Density of states near the Fermi level and volume per atom across crystals of space group P-6m2 that contain phosphorus

For 8 crystals of space group P-6m2 that contain phosphorus, the table gives density of states near the Fermi level and volume per atom. Everything in it was computed with rev-vdW-DF2 in VASP 6.6.1.

| crystal | DOS within 0.2 eV of the Fermi level (states/eV per atom) | volume per atom (Å³) |
|---|---|---|
| WPBr | 0.9 | 18.39 |
| WPCl | 0.7 | 17.49 |
| WPF | 0.9 | 14.97 |
| WPI | 0.7 | 20.36 |
| WPH | 0.3 | 11.32 |
| Nb2P3 | 0.6 | 16.75 |
| TiBPN | 0.3 | 12.12 |
| RuPI | 1.2 | 21.18 |

Broadly, the crystals with a higher density of states near the Fermi level are the ones with a larger volume per atom, though there are exceptions. It doesn't hold for WPF and WPCl. With 0.9 states/eV per atom against 0.7 states/eV per atom, WPF has the higher density of states near the Fermi level of the two, yet its volume per atom (14.97 Å³) is smaller than that of WPCl (17.49 Å³).